Calculated density, volume per atom and band gap of crystals of space group Imm2

The table lists density, volume per atom and band gap for 12 crystals of space group Imm2, calculated with r2SCAN+rVV10 in the unnamed code. Mean atomic masses are fixed by the formulas and need no calculation.

| crystal | density (g/cm³) | volume per atom (Å³) | band gap (eV) | mean atomic mass (u) |
|---|---|---|---|---|
| VCoCu | 8.5 | 11.27 | 0.00 | 57.81 |
| ZrHf2CN2 | 11.3 | 11.99 | 0.00 | 81.37 |
| Ge3Sn5O8 | 6.1 | 15.90 | 0.37 | 58.71 |
| In3As2P | 5.3 | 27.21 | 0.41 | 87.55 |
| Sc2GeTe3Se | 5.4 | 27.43 | 0.42 | 89.19 |
| InB3N4 | 3.8 | 11.08 | 0.43 | 25.41 |
| Cd5TeSe3S | 5.5 | 28.84 | 0.90 | 95.86 |
| Ga3As2P | 5.0 | 21.65 | 1.45 | 65.00 |
| Al3As2P | 3.3 | 21.93 | 1.73 | 43.63 |
| AlB3N4 | 2.4 | 9.87 | 3.03 | 14.43 |
| Na3LiAgBr2Cl3 | 3.4 | 21.91 | 3.38 | 44.99 |
| SrSc2HfO6 | 6.0 | 12.56 | 4.41 | 45.20 |

- Band gap falls at each step down the group: Al3As2P 1.73 eV, Ga3As2P 1.45 eV, In3As2P 0.41 eV.
- Crystals with a larger band gap mostly have a lower density.
- SrSc2HfO6 and InB3N4 break the pattern. The band gap of SrSc2HfO6 is larger (4.41 eV against 0.43 eV), but its density is higher (6.0 g/cm³ against 3.8 g/cm³).